### Calculated Poisson's ratio, minimum optical phonon frequency and lattice parameter a of crystals of space group Pm-3m

The Poisson's ratio, minimum optical phonon frequency and lattice parameter a in this table were calculated for 6 crystals of space group Pm-3m with HSE06. The calculations were run in the unnamed code.

```
crystal   Poisson's ratio  min. optical phonon at Γ (cm⁻¹)  a (Å)
Al3InSe4            0.300                               59  5.557
La3GaO              0.256                               76  5.003
Y3InO               0.260                              114  4.766
Y3AlO               0.248                              155  4.713
Y3GaO               0.260                              105  4.685
ZrV3C4              0.213                              188  4.275
```

The Poisson's ratio is highest for Al3InSe4 and lowest for ZrV3C4, with values of 0.300 and 0.213. In general, the Poisson's ratio tends to be lower where the minimum optical phonon frequency is higher, though not in every case. Not every pair follows the pattern. For Y3InO and La3GaO, the minimum optical phonon frequencies are 114 cm⁻¹ and 76 cm⁻¹, so Y3InO has the higher minimum optical phonon frequency, yet the Poisson's ratios are 0.260 and 0.256, and the Poisson's ratio of Y3InO is the higher one.